Below are the mean nearest-neighbour distance, surface energy and band gap of 15 films with (11-20) faces. They come from PBE calculations in GPAW.

| crystal | crystal structure | film | mean nearest-neighbour distance (Å) | surface energy (J/m²) | band gap (eV) |
|---|---|---|---|---|---|
| HfNbCN(11-20) | R3m | 8.0 Å | 2.12 | 2.883 | 0.0 |
| HfMoC(11-20) | P3m1 | 7.8 Å | 2.11 | 2.671 | 0.0 |
| PdPt(11-20) | R-3m | 9.8 Å | 2.71 | 1.764 | 0.0 |
| YGa2(11-20) | P6/mmm | 8.5 Å | 2.73 | 1.182 | 0.0 |
| Al2PN(11-20) | R3m | 5.2 Å | 1.98 | 0.758 | 0.9 |
| AlGa2As3(11-20) | P3m1 | 6.1 Å | 2.48 | 0.653 | 0.4 |
| Ga3As2P(11-20) | P3m1 | 5.9 Å | 2.43 | 0.643 | 0.4 |
| AlAs(11-20) | wurtzite | 16.2 Å | 2.46 | 0.642 | 1.5 |
| Al3As2P(11-20) | P3m1 | 4.0 Å | 2.37 | 0.600 | 2.0 |
| BeGeAs2(11-20) | R3m | 3.9 Å | 2.27 | 0.550 | 1.0 |
| Li4SeS(11-20) | R-3m | 10.4 Å | 2.46 | 0.445 | 3.2 |
| Sr2ClF3(11-20) | R3m | 8.3 Å | 2.46 | 0.417 | 5.0 |
| SrMoGeO6(11-20) | P312 | 5.2 Å | 1.84 | 0.416 | 2.5 |
| Fe2TeSe(11-20) | P-6m2 | 4.0 Å | 2.54 | 0.271 | 0.0 |
| HgCdTe2(11-20) | R3m | 4.7 Å | 2.78 | 0.121 | 1.6 |

The surface energy largely runs against the band gap. Crystals with a larger band gap mostly show a lower surface energy. Compare AlAs(11-20) with Fe2TeSe(11-20). The band gap of AlAs(11-20) is larger, at 1.5 eV against 0.0 eV. But its surface energy is higher, at 0.642 J/m² against 0.271 J/m².

Another exception involves Li4SeS(11-20) and HgCdTe2(11-20). Li4SeS(11-20) has the larger band gap, with 3.2 eV compared with 1.6 eV for HgCdTe2(11-20). Even so, its surface energy of 0.445 J/m² is higher than the 0.121 J/m² of HgCdTe2(11-20). For surface energy, HfNbCN(11-20) stands at the top with 2.883 J/m². HgCdTe2(11-20) stands at the bottom with 0.121 J/m².